**Mean nearest-neighbour distance and density for crystals that contain fluorine**

Calculated values of mean nearest-neighbour distance and density are reported here for 10 crystals that contain fluorine. They were obtained with UPET at the PET-OMat-S+D3(BJ) level. The mean atomic mass is fixed by the chemical formula and is therefore not a result of the calculations.

```
crystal,mean nearest-neighbour distance (Å),mean atomic mass (u),density (g/cm³)
GaInH6N2F6 (Cm),1.48,20.8,3.4
ScF3 (P-3m1),2.11,25.5,3.5
ScOF (P2_1/c),2.09,26.7,3.8
GeF4 (I4/mmm),1.80,29.7,3.9
CsF (rock salt),3.02,76.0,4.6
ZnF2 (rutile),2.04,34.5,4.8
BaSnF4 (P4/nmm),2.35,55.3,5.3
SnF4 (C2/c),2.11,38.9,5.3
CsReN2F2 (C2/c),2.01,64.2,5.5
BaCdSbF (P4/nmm),2.82,97.6,6.4
```

As a rule, though not in every case, the mean atomic mass is higher for crystals whose density is higher. SnF4 and CsF depart from this trend: SnF4 has the higher density (5.3 g/cm³ against 4.6 g/cm³), yet its mean atomic mass is lower (38.9 u against 76.0 u). Because density equals the mean atomic mass divided by the volume per atom, the larger volume per atom of CsF (27.7 Å³, compared with 12.2 Å³ for SnF4) makes it the less dense of the two, even though its atoms are heavier. The values of density span the interval between 3.4 g/cm³, for GaInH6N2F6, and 6.4 g/cm³, for BaCdSbF.